This table holds calculated densities of states near the Fermi level for 9 crystals of space group P4mm. The method is LDA (VWN), and the program is FLEUR. The structures used here were relaxed with r2SCAN in advance. The column of mean atomic mass follows directly from each formula.

<table>
<tr><th>crystal</th><th>DOS within 0.2 eV of the Fermi level (states/eV per atom)</th><th>mean atomic mass (u)</th></tr>
<tr><td>TaAlRhRu</td><td>0.60</td><td>102.98</td></tr>
<tr><td>TiTaNb2Cu4</td><td>0.80</td><td>83.60</td></tr>
<tr><td>NbAlRhRu</td><td>0.66</td><td>80.97</td></tr>
<tr><td>Al2CuPt</td><td>0.33</td><td>78.15</td></tr>
<tr><td>Al2CuIr</td><td>0.42</td><td>77.43</td></tr>
<tr><td>NbSnPb2O6</td><td>0.14</td><td>72.20</td></tr>
<tr><td>Al2CuRh</td><td>0.42</td><td>55.10</td></tr>
<tr><td>Nb2Cr2CN</td><td>0.42</td><td>52.64</td></tr>
<tr><td>Al2NiCu</td><td>0.31</td><td>44.05</td></tr>
</table>

The density of states near the Fermi level is highest for TiTaNb2Cu4, at 0.80 states/eV per atom, and lowest for NbSnPb2O6, at 0.14 states/eV per atom. The density of states near the Fermi level is mostly higher where the mean atomic mass is higher. Compare Al2CuPt with Al2CuRh. With 78.15 u, Al2CuPt has the higher mean atomic mass (against 55.10 u), yet its density of states near the Fermi level of 0.33 states/eV per atom is lower than the 0.42 states/eV per atom of Al2CuRh.